**Volume per atom and effective electron mass across crystals of space group Pmm2**

Here we have 9 crystals of space group Pmm2, and the table gives their volume per atom and effective electron mass as we calculate them with PBE in VASP 6.6.1.

| crystal | volume per atom (Å³) | electron mass (mₑ) |
|---|---|---|
| ZnCdTe2 | 32.768 | 0.063 |
| Al3InSb4 | 31.656 | 0.052 |
| MgCd2HgSe4 | 29.285 | 0.062 |
| Al4SbAsP2 | 23.607 | 0.280 |
| Al8AsP7 | 21.175 | 0.319 |
| BaSrTiPbO6 | 14.696 | 0.680 |
| BaCaHf2O6 | 14.405 | 0.646 |
| Ba3HfTi2O9 | 13.942 | 0.800 |
| GaAlN2 | 11.199 | 0.230 |

If we compare any two crystals, the one with the larger effective electron mass most often has the smaller volume per atom. Not every pair follows it. BaSrTiPbO6 has an effective electron mass of 0.680 mₑ and GaAlN2 one of 0.230 mₑ, but the volume per atom of BaSrTiPbO6 is 14.696 Å³, which is larger than the 11.199 Å³ of GaAlN2. The 3 crystals that contain barium have a mean volume per atom of 14.348 Å³, and the others have one of 24.948 Å³. Of all these crystals, GaAlN2 shows the smallest volume per atom at 11.199 Å³, while ZnCdTe2 reaches 32.768 Å³, the largest volume per atom here.

We cannot tell from calculations of this kind whether each crystal here can actually be made, and some are known only on paper.